We calculated the elastic constant C33 and orbital moment of the most magnetic element of 7 crystals that contain manganese with PBEsol, running the unnamed code, and the values are set out in the table below.

| crystal | C33 (GPa) | orbital moment of the most magnetic element (μB) |
|---|---|---|
| Mn4Co3Pd (P4/mmm) | 287 | 0.0126 |
| Mn4Co3Ni (P4/mmm) | 295 | 0.0134 |
| SrMnWO6 (P312) | 117 | -0.0235 |
| Mn3CdGe2 (P6/mmm) | 215 | 0.0142 |
| BaSrMn2F12 (R-3m) | 132 | -0.0229 |
| Mn3ZnGe2 (P6/mmm) | 280 | 0.0078 |
| Mn4Co3Pt (P4/mmm) | 310 | 0.0196 |

- In most cases, a crystal with a higher elastic constant C33 than another also had a higher orbital moment of the most magnetic element.
- An exception was found in Mn4Co3Pd and Mn3CdGe2. Although the elastic constant C33 was higher for Mn4Co3Pd (287 GPa) than for Mn3CdGe2 (215 GPa), the orbital moment of the most magnetic element of Mn4Co3Pd was lower: 0.0126 μB against 0.0142 μB.
- No consistent rise or fall of the elastic constant C33 appeared in the series Mn4Co3Ni 295 GPa, Mn4Co3Pd 287 GPa, Mn4Co3Pt 310 GPa, although only one element changed, down its group.
- The highest elastic constant C33 in the table was that of Mn4Co3Pt, 310 GPa, and the lowest was that of SrMnWO6, 117 GPa.
- For the 3 crystals that contain cobalt, the mean elastic constant C33 was 297 GPa. For the rest of the table it was 186 GPa.